Values of formation energy and elastic constant C13 for crystals of space group I-4 that contain oxygen

Calculations with SevenNet-l3i5+D3(BJ) in SevenNet 0.13.0 gave formation energy and elastic constant C13 for 9 crystals of space group I-4 that contain oxygen. The table collects the results.

```
crystal     formation energy (eV/atom)  C13 (GPa)
ScTi2TaO8                       -3.083     113.82
ScZr2TaO8                       -3.270      73.05
LaScNb2O8                       -3.028      85.87
LaScTa2O8                       -3.184      84.97
LaYNb2O8                        -3.123      74.49
LaLuNb2O8                       -3.128      80.15
BNO4                            -0.804      98.29
HfZn4SiO8                       -2.097     101.86
LaScTaNbO8                      -3.105      86.05
```

At -0.804 eV/atom, BNO4 has the highest formation energy in the table. At the other end stands ScZr2TaO8, with -3.270 eV/atom. The table shows a tendency. As the formation energy grows, the elastic constant C13 mostly grows as well.

Compare LaYNb2O8 with LaScTa2O8. The formation energy of LaYNb2O8 is higher: -3.123 eV/atom against -3.184 eV/atom. The elastic constant C13 of LaYNb2O8 is lower: 74.49 GPa against 84.97 GPa. BNO4 and ScTi2TaO8 form another exception. BNO4 has the higher formation energy of the two, at -0.804 eV/atom against -3.083 eV/atom. Its elastic constant C13, however, is lower than that of ScTi2TaO8, at 98.29 GPa against 113.82 GPa.